A table of density of states near the Fermi level and work function for films with (100) faces that contain silicon

The 17 films with (100) faces that contain silicon in the following table are characterised by their density of states near the Fermi level and work function, each value being the result of a calculation with PBE in GPAW.

| crystal | crystal structure | film | DOS within 0.2 eV of the Fermi level (states/eV per atom) | work function (eV) |
|---|---|---|---|---|
| TaReSi4(100) | C2/m | 15.8 Å | 0.37 | 5.1 |
| NiIrSiGe(100) | Pmn2_1 | 5.3 Å | 0.50 | 4.7 |
| TaIrSi2(100) | Pmn2_1 | 6.2 Å | 0.64 | 4.6 |
| HfPtSi2(100) | Pmn2_1 | 4.1 Å | 0.44 | 4.5 |
| Ti2CoNiSi2(100) | Pmn2_1 | 5.5 Å | 1.03 | 4.5 |
| Si2Ge3Sn6Pb(100) | C2 | 19.9 Å | 0.19 | 4.4 |
| Mn2SiGe(100) | P2_1 | 4.6 Å | 0.65 | 4.4 |
| YPt2Si2(100) | P4/nmm | 4.2 Å | 0.57 | 4.3 |
| TiNiSi2(100) | Pmn2_1 | 7.6 Å | 0.47 | 4.3 |
| TiNbSi2Ge2(100) | C2 | 6.5 Å | 0.57 | 4.3 |
| TaWSi2Ge2(100) | C2/m | 12.3 Å | 0.56 | 4.2 |
| Ti2SiSn(100) | Pmn2_1 | 5.7 Å | 0.75 | 4.2 |
| ZrTiSi3Ge(100) | C2 | 6.6 Å | 0.59 | 4.1 |
| HfTiNi2Si4(100) | – | 8 Å, Hf at the surface | 0.40 | 4.1 |
| TiTaSi2(100) | – | 7 Å, Ta at the surface | 0.69 | 4.0 |
| MnCoSi(100) | Pnma | 5.7 Å | 0.57 | 4.0 |
| LaCu2Si2(100) | I4/mmm | 8.3 Å | 0.51 | 3.8 |

No clear connection between the work function and the density of states near the Fermi level can be made out in this table.